For 15 crystals of space group Cmcm we calculated the density and density of states near the Fermi level with PBE, using VASP 6.6.1, and the results are collected in the table below. Unlike the other columns, the mean atomic mass comes straight from the chemical formula and was not calculated.

| crystal | density (g/cm³) | mean atomic mass (u) | DOS within 0.2 eV of the Fermi level (states/eV per atom) |
|---|---|---|---|
| MgAl2 | 2.36 | 26.09 | 0.4 |
| CaCoSO | 3.94 | 36.77 | 0.6 |
| SrCuO2 | 5.14 | 45.79 | 0.2 |
| YAlSi | 4.05 | 47.99 | 0.3 |
| Na2NiAs2 | 3.95 | 50.90 | 0.2 |
| TiNi | 6.41 | 53.28 | 0.7 |
| TiCuGe | 6.87 | 61.35 | 0.7 |
| LaMnSi2 | 5.59 | 62.50 | 0.4 |
| HfSi2 | 7.93 | 78.22 | 0.2 |
| Ti2Pd3 | 8.77 | 83.00 | 0.8 |
| AuPdSi2 | 9.10 | 89.89 | 0.4 |
| WSiGe | 10.82 | 94.85 | 0.2 |
| Hf3AlN | 11.40 | 115.29 | 0.5 |
| SrAg2Hg | 8.22 | 125.99 | 0.4 |
| SrPb | 6.54 | 147.41 | 0.5 |

The density is highest for Hf3AlN (11.40 g/cm³) and lowest for MgAl2 (2.36 g/cm³). The mean atomic mass and the density broadly rise together: a higher mean atomic mass usually comes with a higher density. SrPb and Ti2Pd3 go against this tendency: with a mean atomic mass of 147.41 u, SrPb exceeds Ti2Pd3 (83.00 u) in this respect, yet its density, 6.54 g/cm³, is lower than that of Ti2Pd3, 8.77 g/cm³. That SrPb is less dense than Ti2Pd3 while having heavier atoms follows from the larger volume per atom of SrPb, 37.42 Å³ against 15.71 Å³, as density is mean atomic mass over volume per atom.